Here are 8 crystals that contain fluorine with their volume per atom, density and minimum direct gap. Every value comes from a revPBE+D3(BJ) calculation in VASP.

| crystal | structure | volume per atom (Å³) | density (g/cm³) | minimum direct gap (eV) |
|---|---|---|---|---|
| Zn3CdF8 | Pm-3m | 11.6 | 5.481 | 3.290 |
| SrCd2F6 | P-3m1 | 14.7 | 5.336 | 4.114 |
| Sr3CdF8 | Pm-3m | 16.0 | 4.549 | 5.004 |
| AgHF2 | R-3m | 14.9 | 4.097 | 1.848 |
| SrMg2F6 | P-3m1 | 12.4 | 3.727 | 6.521 |
| SrCa2F6 | P-3m1 | 14.9 | 3.489 | 7.353 |
| NaF | rock salt | 12.6 | 2.766 | 6.512 |
| LiHF2 | R-3m | 8.7 | 2.204 | 8.624 |

A larger minimum direct gap usually comes with a lower density here, with some exceptions. The trend fails for SrCd2F6 and AgHF2. SrCd2F6 leads in minimum direct gap, 4.114 eV to 1.848 eV, and yet its density of 5.336 g/cm³ is higher than the 4.097 g/cm³ of AgHF2. LiHF2 has the largest minimum direct gap in the table, 8.624 eV, while AgHF2 has the smallest, 1.848 eV.